Point defects in crystals that contain bismuth, calculated distance to the site's neighbours and change in volume per atom

We ran SevenNet-l3i5+D3(BJ) calculations in SevenNet 0.13.0 for 11 point defects in crystals that contain bismuth. The table shows the resulting distance to the site's neighbours and change in volume per atom.

```
crystal     crystal structure                      defect  mean distance to neighbours (Å)  change in volume (%)
TaBiO4                    P-1  Sb-doped, cell of 24 atoms                           2.4368                 -0.02
BaMg2Bi2                P-3m1  Ge-doped, cell of 30 atoms                           2.7254                 -1.31
Bi2SeO2                I4/mmm  Te-doped, cell of 25 atoms                           3.5605                  1.45
BiSb3Te5Se                R3m   I-doped, cell of 30 atoms                           3.1558                  1.45
BiSe                    P-3m1                    16.7% Pb                           3.0739                 -0.69
AlInBi2                 P-4m2  Ga-doped, cell of 32 atoms                           2.7516                 -0.13
BiSbTe2Se                  Pm                     12.5% I                           3.4041                  2.05
BiI                      C2/m   S-doped, cell of 24 atoms                           2.6569                 -2.37
NaBiF4                   R-3m   O-doped, cell of 24 atoms                           1.9962                 -0.08
ZrCoBi           half-Heusler  Sn-doped, cell of 24 atoms                           2.6435                 -0.32
AlBiO3                    R3c  In-doped, cell of 40 atoms                           2.1118                  4.23
```

The distance to the site's neighbours ranges from 1.9962 Å for O-doped NaBiF4 to 3.5605 Å for Te-doped Bi2SeO2. Knowing the change in volume per atom tells little about the distance to the site's neighbours here. The 4 crystals that contain selenium have a mean distance to the site's neighbours of 3.2986 Å. The others average 2.4746 Å.